## Table of surface energy and mean nearest-neighbour distance for films with (010) faces

Here you find 8 films with (010) faces. For each of them, the surface energy and mean nearest-neighbour distance were calculated with PET-OMAD-S in UPET, and the table shows the results.

```
crystal        crystal structure    film  surface energy (J/m²)  mean nearest-neighbour distance (Å)
YTaO4(010)                  P2/c  11.1 Å                  0.745                               1.9568
Pt2SiGe(010)              Pmc2_1   6.1 Å                  1.841                               2.3591
TiSi2(010)                  Fddd   8.1 Å                  2.198                               2.4978
TaNbAsP(010)                Imm2   5.2 Å                  2.662                               2.5050
W3Si4Ge2(010)               Fmm2  13.9 Å                  1.843                               2.5565
WMo(010)                    Cmmm   4.5 Å                  3.116                               2.5829
WSiGe(010)                  Cmmm  15.9 Å                  1.906                               2.5928
Ta2W(010)                   Fmmm   9.2 Å                  2.798                               2.7304
```

Of all crystals in the table, Ta2W(010) has the largest mean nearest-neighbour distance (2.7304 Å), and YTaO4(010) has the smallest mean nearest-neighbour distance (1.9568 Å). In most cases, the crystals whose surface energy is higher are also those whose mean nearest-neighbour distance is larger. Not every pair fits. Take TiSi2(010) (surface energy 2.198 J/m², mean nearest-neighbour distance 2.4978 Å) and W3Si4Ge2(010) (surface energy 1.843 J/m², mean nearest-neighbour distance 2.5565 Å): TiSi2(010) has the higher surface energy, yet its mean nearest-neighbour distance is smaller.